## A survey of crystals that contain lead by calculated band gaps

For 8 crystals that contain lead, the band gaps listed here were calculated with AM05, using Quantum ESPRESSO 7.5. Before these calculations, the structures were relaxed with another method, PBE. Unlike the other columns, the mean atomic mass comes from the formula, not from the calculations. Measured band gaps are usually larger than those calculated with AM05. It should be kept in mind that calculations like these say nothing about whether each crystal can be made, and some are known only on paper.

| crystal | structure | band gap (eV) | mean atomic mass (u) |
|---|---|---|---|
| La2Pd3IrPb4 | P4mm | 0.00 | 162 |
| SnPbTe2 | R-3m | 0.38 | 145 |
| PbSe | rock salt | 0.40 | 143 |
| SnPbSe2 | R-3m | 0.00 | 121 |
| Ge3Sn4Pb | P3m1 | 0.00 | 112 |
| Mg2ZnPbTe4 | R3m | 1.26 | 104 |
| HfTiPb2O6 | Pmm2 | 2.38 | 74 |
| PbSb2O6 | P-31m | 1.98 | 61 |

Among the 3 crystals that contain tin, the mean band gap is 0.13 eV, compared with 1.20 eV for the remaining ones. A higher mean atomic mass is, for the most part, accompanied by a smaller band gap. Against this tendency, SnPbTe2 has a higher mean atomic mass than SnPbSe2 (145 u against 121 u) but a larger band gap (0.38 eV against 0.00 eV).